**Young's modulus, band gap and Debye temperature of crystals that contain oxygen**

For 6 crystals that contain oxygen, the table gives the Young's modulus, band gap and Debye temperature as calculated with PBEsol. The calculations were run in VASP.

\begin{tabular}{lrrr}
\hline
crystal & Young's modulus (GPa) & band gap (eV) & elastic Debye temperature (K) \\
\hline
BaSrNbAlO6 (F-43m) & 272 & 3.05 & 611.44 \\
Lu2VPO8 (I-4m2) & 163 & 3.06 & 451.04 \\
FeO (I4/mmm) & 107 & 0.00 & 394.79 \\
Li2NiO2 (Immm) & 141 & 0.51 & 603.42 \\
MgZnMo2O8 (P2) & 118 & 2.37 & 435.88 \\
BaHf2SnO6 (P4/mmm) & 239 & 3.14 & 459.49 \\
\hline
\end{tabular}

Looking down the columns, the crystals with the higher Young's modulus usually also have the larger band gap. BaSrNbAlO6 and Lu2VPO8 go against this. The Young's modulus of BaSrNbAlO6 is higher (272 GPa against 163 GPa), but its band gap is smaller than that of Lu2VPO8 (3.05 eV against 3.06 eV). These results don't settle whether the crystals can be made. Some of them exist only on paper.